### Results of a calculation of volume per atom, Fermi velocity and formation energy for crystals of two elements

The table below lists the volume per atom, Fermi velocity and formation energy of 13 crystals of two elements, all of which were calculated with PBEsol in GPAW 26.7.0.

```
crystal,volume per atom (Å³),mean Fermi velocity (×10⁵ m/s),formation energy (eV/atom)
ScNb3 (P2/m),18.32,3.081,0.1106
WB (Cmcm),10.27,6.658,-0.4173
GaNi3 (Cu3Au type),11.06,2.356,-0.3164
NbN (wurtzite),12.79,3.307,-0.9087
TeSe (wurtzite),42.49,3.325,0.3534
AlMo3 (Immm),15.11,3.801,-0.0939
CuPd3 (Cmmm),13.91,3.333,-0.0544
LiAu (I4_1/amd),15.97,7.947,-0.4542
ZnCu (R-3m),12.43,11.553,-0.0703
MnAs (rock salt),16.22,6.250,0.0044
Nb3Sn (Cu3Au type),18.13,3.109,-0.1265
ZnNi (R-3m),11.62,4.331,-0.1552
AgAu3 (Cu3Au type),17.08,10.079,-0.0513
```

On the whole, the volume per atom is larger where the formation energy is higher, even if not every pair of crystals follows this pattern. One pair that departs from this trend is ZnCu and LiAu. Although the formation energy of ZnCu is higher (−0.0703 eV/atom compared with −0.4542 eV/atom), its volume per atom of 12.43 Å³ is smaller than the 15.97 Å³ found for LiAu. Another exception is found when GaNi3 is compared with NbN. With −0.3164 eV/atom against −0.9087 eV/atom, GaNi3 has the higher formation energy of the two, yet its volume per atom is smaller, namely 11.06 Å³ as opposed to 12.79 Å³ for NbN. The formation energy spans a range from −0.9087 eV/atom for NbN up to 0.3534 eV/atom for TeSe.